## Formation energy, elastic constant C12 and elastic constant C11 across crystals that contain vanadium

This table covers 10 crystals that contain vanadium. Their formation energy, elastic constant C12 and elastic constant C11 were calculated in UPET 0.3.1 at the PET-OMat-S level. The mean atomic mass column is taken from the formulas rather than computed.

```
crystal	formation energy (eV/atom)	C12 (GPa)	mean atomic mass (u)	C11 (GPa)
V2PN (R-3m)	-0.8441	146.72	36.72	282.3
V2SeS (P-6m2)	-0.6702	33.24	53.23	162.1
VCl (rock salt)	0.0373	39.70	43.20	93.5
ZrHfV2H8 (R-3m)	-0.3416	117.18	31.64	187.6
VW2MoSi8 (P4/mmm)	-0.3951	142.73	61.60	338.1
Ta2VMoSi8 (P4/mmm)	-0.4129	161.15	61.12	263.3
HfVSi2 (R-3m)	-0.3397	165.63	71.40	204.7
KVS2 (R3m)	-1.0056	63.04	38.54	70.6
VAuTe2 (P-3m1)	-0.1189	68.64	125.78	104.2
VGe2B (R3m)	0.2425	78.69	51.75	157.7
```

In this set, the elastic constant C12 is highest for HfVSi2 (165.63 GPa) and lowest for V2SeS (33.24 GPa). Looking across the table, elastic constant C11 and elastic constant C12 mostly move together, a higher elastic constant C11 usually meaning a higher elastic constant C12. Despite an elastic constant C11 of 338.1 GPa, higher than the 204.7 GPa of HfVSi2, VW2MoSi8 has an elastic constant C12 of 142.73 GPa, which is lower than the 165.63 GPa of HfVSi2. Averaged over the 3 entries that contain silicon, the elastic constant C12 is 156.50 GPa. For the rest it is 78.17 GPa.